Calculated values of density and formation energy follow for 15 crystals that contain titanium. Method: PBEsol. Program: GPAW 26.7.0.

| crystal | density (g/cm³) | formation energy (eV/atom) |
|---|---|---|
| ZrTi2MoC4 (C2/m) | 6.49 | -0.69 |
| TiMo3C2N2 (P3m1) | 8.06 | -0.54 |
| Ti8C5 (R-3m) | 4.68 | -0.80 |
| Ti3CN2 (Cmcm) | 5.34 | -1.60 |
| Ti3Nb3Si2C4 (P3m1) | 5.95 | -0.79 |
| Ti4C3 (Cmmm) | 4.79 | -0.85 |
| Ti3CoPt2Si2Ge (Amm2) | 9.34 | -0.89 |
| Hf2TiNbN4 (Pmmm) | 10.71 | -1.71 |
| ZrTi3Si8 (C222) | 4.40 | -0.64 |
| Ti2Al3NiRu4 (P4mm) | 7.92 | -0.69 |
| TiBe12 (I4/mmm) | 2.32 | -0.15 |
| TiPtMo6 (Pm-3) | 11.09 | -0.12 |
| Sc2Ti2S7 (C2/m) | 2.67 | -1.46 |
| ZrTi3Si8 (Cm) | 4.35 | -0.67 |
| TiSiGe (P2/c) | 5.61 | -0.58 |

In this set, the density does not follow the formation energy in any clear way. Of the crystals listed, TiPtMo6 has the highest density (11.09 g/cm³). The lowest belongs to TiBe12 (2.32 g/cm³).